### Elastic constant C11, extinction coefficient at 589 nm, maximum zone-centre phonon frequency without LO shift and elastic constant C44 across a set of crystals of four elements

Calculated with PBEsol in VASP, the elastic constant C11, extinction coefficient at 589 nm, maximum zone-centre phonon frequency without LO shift and elastic constant C44 of 8 crystals of four elements are collected in the table below.

```
crystal             C11 (GPa)  extinction coefficient at 589 nm  max. phonon at Γ, no LO shift (cm⁻¹)  C44 (GPa)
ZnCu2GeSe4 (I-42m)      93.11                             0.666                                 260.9         40
CdCu2SiTe4 (I-42m)      75.99                             1.036                                 350.3         31
CdCu2SiSe4 (I-42m)      93.14                             0.859                                 401.6         35
CaMg2AsN (P4/mmm)      168.08                             0.895                                 515.5         58
Mg4ZnCdO6 (P-3m1)      289.75                             0.001                                 642.3         76
LaYAl2O6 (P-3m1)       210.93                             0.000                                 874.3        116
Zn4SiGeO8 (I-4)        160.41                             0.000                                 882.0         61
CuSeCN (P6_3mc)         52.65                             0.080                                2180.5          8
```

Crystals with a higher extinction coefficient at 589 nm mostly have a lower maximum zone-centre phonon frequency without LO shift. The tendency does not hold for CaMg2AsN and ZnCu2GeSe4. Of the two, CaMg2AsN has the higher extinction coefficient at 589 nm (0.895 against 0.666), while its maximum zone-centre phonon frequency without LO shift is higher: 515.5 cm⁻¹ against 260.9 cm⁻¹. On average, the extinction coefficient at 589 nm is 0.000 for the 3 crystals that contain oxygen and 0.707 for the rest.